## Crystals of space group Immm: band gaps

This table brings together 8 crystals of space group Immm and their band gaps. The numbers come from LDA calculations run in SIESTA. For the geometry, we relied on structures that had already been relaxed with PBEsol. Unlike the other columns, the mean atomic mass needs no calculation: it comes straight from the formula.

```
crystal     mean atomic mass (u)  band gap (eV)
Zr2HfS6                       61          0.000
Sc3Zr2N3O4                    35          0.203
NiW2B2                        90          0.000
Sc3Ti2N3O4                    28          0.324
Sc3RuC4                       35          0.000
SiGeO4                        27          2.640
Zr2VN3                        46          0.000
Sc3Hf2N3O4                    50          0.232
```

With only one element changing down its group, the band gap wanders up and down: Sc3Ti2N3O4 0.324 eV, Sc3Zr2N3O4 0.203 eV, Sc3Hf2N3O4 0.232 eV. On the whole, crystals with a higher mean atomic mass have a smaller band gap, though not every pair follows this. Not every crystal fits, though. Sc3Hf2N3O4 has a higher mean atomic mass than Sc3RuC4 (50 u against 35 u), yet a larger band gap (0.232 eV against 0.000 eV).